# Calculated effective hole mass and density of crystals of space group I4/mmm

Consider the 17 crystals of space group I4/mmm in the table below, whose effective hole mass and density have been obtained from LDA calculations run in VASP.

| crystal | hole mass (mₑ) | density (g/cm³) |
|---|---|---|
| Li2P2C | 0.259 | 1.3 |
| Th2TeN2 | 0.336 | 9.8 |
| Th2SeN2 | 0.394 | 9.7 |
| Mg5SeS4 | 0.458 | 3.1 |
| Ca4P2O | 0.511 | 2.8 |
| C | 0.513 | 3.4 |
| Li3ICl2 | 0.568 | 3.2 |
| MgZn2CdO4 | 0.650 | 6.7 |
| Al2GaN3 | 0.728 | 5.4 |
| MgZn2O3 | 0.807 | 6.0 |
| GaIn2N3 | 0.885 | 8.3 |
| NaBrF | 1.004 | 3.8 |
| Li2CN2 | 1.046 | 1.6 |
| Ca2GeO4 | 1.193 | 4.5 |
| KLi2BN2 | 1.208 | 2.3 |
| Sr2ZrO4 | 1.436 | 5.3 |
| Sr2MnO4 | 2.932 | 5.8 |

If we compare the density with the effective hole mass, no clear pattern emerges from these crystals. Among the crystals, 6 contain oxygen. Their mean effective hole mass is 1.255 mₑ, against 0.673 mₑ for the others. The effective hole mass is largest for Sr2MnO4, at 2.932 mₑ, and smallest for Li2P2C, at 0.259 mₑ.